Crystals of space group Amm2 and their density and mean nearest-neighbour distance

This covers 14 crystals of space group Amm2. For each one the table gives density and mean nearest-neighbour distance, calculated with PBEsol in VASP.

| crystal | density (g/cm³) | mean nearest-neighbour distance (Å) |
|---|---|---|
| Mg2CrSO8 | 3.11 | 1.638 |
| RbAgB2F8 | 3.25 | 1.618 |
| B4PN3 | 3.31 | 1.629 |
| Al5Ni | 3.64 | 2.640 |
| Al3GaSbAs3 | 4.22 | 2.487 |
| TiCoSi4 | 4.76 | 2.426 |
| MgCu3O4 | 4.88 | 1.916 |
| Li4Co4As3P | 5.33 | 2.379 |
| Al3CoNiCu | 6.08 | 2.466 |
| Nb2Mo2Si5Ge3 | 7.05 | 2.652 |
| Co3NiSi3Ge | 7.15 | 2.321 |
| ZnHg3Se4 | 7.48 | 2.557 |
| TaNb5As6 | 8.85 | 2.608 |
| InAuSb | 9.78 | 2.847 |

InAuSb has the largest mean nearest-neighbour distance, at 2.847 Å. RbAgB2F8 has the smallest, at 1.618 Å. There is a rough trend. A larger mean nearest-neighbour distance mostly comes with a higher density. The trend breaks for Al5Ni and Co3NiSi3Ge. Their mean nearest-neighbour distances are 2.640 Å and 2.321 Å, their densities 3.64 g/cm³ and 7.15 g/cm³. So Al5Ni has the larger mean nearest-neighbour distance but a lower density.